The table below lists the distance to the site's neighbours, gap between filled and empty levels and substitution energy of 12 iron-doped crystals, calculated with r2SCAN+rVV10 in the unnamed code.

```
crystal    crystal structure                      defect  mean distance to neighbours (Å)  gap between filled and empty levels (eV)  substitution energy (eV)
Ta2O5                   Cmmm  Fe-doped, cell of 28 atoms                            1.860                                      0.59                      8.43
Li2TiF6             P4_2/mnm  Fe-doped, cell of 36 atoms                            1.834                                      0.39                      7.58
SiC                   P6_3mc  Fe-doped, cell of 48 atoms                            1.898                                      0.84                      3.88
MgCrF6                   R-3  Fe-doped, cell of 32 atoms                            1.848                                      0.00                      3.09
WS2                 P6_3/mmc  Fe-doped, cell of 24 atoms                            2.372                                      0.00                      3.07
LiO                 P6_3/mmc  Fe-doped, cell of 72 atoms                            2.026                                      0.00                      3.01
GeO2                P4_12_12  Fe-doped, cell of 24 atoms                            1.770                                      1.19                      2.40
MoTe2               P6_3/mmc  Fe-doped, cell of 24 atoms                            2.671                                      0.17                      1.80
GaSe                P6_3/mmc  Fe-doped, cell of 32 atoms                            2.429                                      0.07                      1.79
Zn3Hg2Se5                R3m  Fe-doped, cell of 30 atoms                            2.464                                      0.00                      1.20
ZnAg2I4               Pmn2_1  Fe-doped, cell of 28 atoms                            2.627                                      0.90                      1.18
Cu2SiS3                   Cc  Fe-doped, cell of 36 atoms                            2.257                                      0.00                      0.54
```

Crystals with a higher substitution energy mostly have a smaller distance to the site's neighbours, though not in every case. Against the tendency, Fe-doped SiC shows a higher substitution energy than Fe-doped GeO2 (3.88 eV vs. 2.40 eV), while its distance to the site's neighbours is larger (1.898 Å vs. 1.770 Å). Another departure from the trend involves Fe-doped MoTe2 and Fe-doped Cu2SiS3. Although the substitution energy of Fe-doped MoTe2 is higher (1.80 eV versus 0.54 eV), its distance to the site's neighbours of 2.671 Å is larger than the value of 2.257 Å for Fe-doped Cu2SiS3. Of the crystals in the table, 3 contain oxygen. Their mean distance to the site's neighbours is 1.885 Å, compared with 2.267 Å for the remainder. All defects are taken as neutral. Their energies refer to atoms exchanged with the pure elements.